### Values of longitudinal speed of sound and density calculated for crystals that contain germanium

The 13 crystals that contain germanium in the table were treated with PET-OMAD-S in UPET 0.3.1, and their longitudinal speed of sound and density are given as calculated.

```
crystal                longitudinal speed of sound (km/s)  density (g/cm³)
ScNbGe2Te8 (Cm)                                     2.832              6.5
LiTlGe (half-Heusler)                               3.132              7.1
Ge6Te2Se3S (Pm)                                     3.590              5.8
GeTe (NiAs type)                                    3.655              6.4
SiGe2Pb (I-42d)                                     3.853              6.1
LiGaGe (half-Heusler)                               4.637              4.7
Ge3SeS2 (P-3m1)                                     4.822              5.0
CaScGeH (P-6m2)                                     5.070              3.5
Si5Ge7P16 (P1)                                      5.087              3.4
HfTi3Si2Ge2 (Pmm2)                                  5.108              6.9
HfSi5Ge5C (Cm)                                      5.306              4.8
Si5Ge4C (R3m)                                       6.263              3.9
Si7Ge (P-43m)                                       7.404              2.8
```

Ordered by density, the crystals fall roughly into the reverse order of longitudinal speed of sound. One departure from this trend concerns HfTi3Si2Ge2 and Ge6Te2Se3S. Although the density of HfTi3Si2Ge2 is higher (6.9 g/cm³ versus 5.8 g/cm³), its longitudinal speed of sound is higher (5.108 km/s versus 3.590 km/s). No crystal in the table exceeds LiTlGe in density, at 7.1 g/cm³, and none falls below Si7Ge, at 2.8 g/cm³.